## Maximum atomic spin moment and gap between filled and empty levels of point defects in crystals that contain indium

Calculations with HSE06 in the unnamed plane-wave code gave maximum atomic spin moment and gap between filled and empty levels for 16 point defects in crystals that contain indium, as tabulated below. Before the calculations, each structure was relaxed with PBEsol.

```
crystal     crystal structure                                                               defect  max. spin moment of an atom (μB)  gap between filled and empty levels (eV)
Sc2GaInO6                  R3                           Sc vacancy (site 1 of 2), cell of 39 atoms                             0.582                                      1.56
GaInAs2                  P3m1                                    As interstitial, cell of 37 atoms                             0.137                                      0.16
ScAlIn2O6                  R3                                           Zn-doped, cell of 40 atoms                             0.154                                      0.00
AlGa3In4N8                 Cm                           Ga vacancy (site 3 of 3), cell of 31 atoms                             0.640                                      0.51
Sc2Ga5InN8              P-42m                                     N interstitial, cell of 33 atoms                             0.213                                      2.06
GaIn3P4                  Amm2                                           Ti-doped, cell of 32 atoms                             0.721                                      1.21
ScInCu2O4                C2/m  N-doped, −0.75% biaxial strain in the (001) plane, cell of 32 atoms                             0.421                                      0.34
InSb              zinc blende                                           Gd-doped, cell of 32 atoms                             7.129                                      0.67
ScAlIn3N5                 R3m                                            C-doped, cell of 30 atoms                             0.376                                      0.84
Al3InP4                 I-42m                           Al vacancy (site 2 of 2), cell of 31 atoms                             0.100                                      0.00
AlIn2SbP2                Imm2                           In vacancy (next to 4 P), cell of 29 atoms                             0.149                                      0.00
AlGa2InO6                  Cm                                           Zn-doped, cell of 40 atoms                             0.573                                      0.41
Al2GaIn3N6                 Cm                                            C-doped, cell of 48 atoms                             0.329                                      0.50
InCuO2                   R-3m                                           Hg-doped, cell of 28 atoms                             0.184                                      0.00
ZnIn2O4                spinel                                  Zn-on-In antisite, cell of 28 atoms                             0.156                                      0.00
YScInN3                  P3m1                           Sc vacancy (site 2 of 2), cell of 35 atoms                             0.372                                      0.00
```

Crystals with a larger maximum atomic spin moment mostly have a larger gap between filled and empty levels as well. The Ga vacancy in AlGa3In4N8 and the N interstitial in Sc2Ga5InN8 do not fit this pattern. Maximum atomic spin moment is larger for the Ga vacancy in AlGa3In4N8 (0.640 μB against 0.213 μB), while its gap between filled and empty levels is smaller (0.51 eV against 2.06 eV). The 7 crystals that contain gallium have a mean gap between filled and empty levels of 0.92 eV. The others average 0.21 eV.